## Computed volume per atom, formation energy and density of states near the Fermi level, crystals that contain platinum

Below are volume per atom, formation energy and density of states near the Fermi level of 8 crystals that contain platinum. All values come from RPBE calculations run in VASP 6.6.1.

| crystal | volume per atom (Å³) | formation energy (eV/atom) | DOS within 0.2 eV of the Fermi level (states/eV per atom) |
|---|---|---|---|
| FeNi2Pt (P3m1) | 13.005 | −0.02 | 1.2 |
| Co2Ni2Pt3Ru (P4mm) | 13.386 | −0.04 | 1.3 |
| Ni2Pt2MoSi4 (P3m1) | 15.536 | −0.14 | 0.7 |
| Fe2Co3Pt3 (P-4m2) | 13.449 | −0.16 | 0.8 |
| Ni2Pt2RuSi4 (P3m1) | 15.239 | −0.25 | 0.4 |
| Ni2Pt2IrSi4 (P3m1) | 15.446 | −0.32 | 0.4 |
| YPt5 (P6/mmm) | 18.720 | −0.69 | 0.7 |
| Al2PtIr (P4/mmm) | 14.504 | −0.93 | 0.2 |

Where the density of states near the Fermi level is higher, the formation energy is higher in most cases. The comparison between YPt5 and Ni2Pt2RuSi4 breaks the pattern. The density of states near the Fermi level is 0.7 states/eV per atom for YPt5 and 0.4 states/eV per atom for Ni2Pt2RuSi4, but the formation energy of YPt5, −0.69 eV/atom, is lower than the −0.25 eV/atom found for Ni2Pt2RuSi4. Of all entries, Co2Ni2Pt3Ru has the highest density of states near the Fermi level at 1.3 states/eV per atom, while Al2PtIr has the lowest at 0.2 states/eV per atom. The 3 crystals that contain silicon have a mean density of states near the Fermi level of 0.5 states/eV per atom. The others average 0.8 states/eV per atom.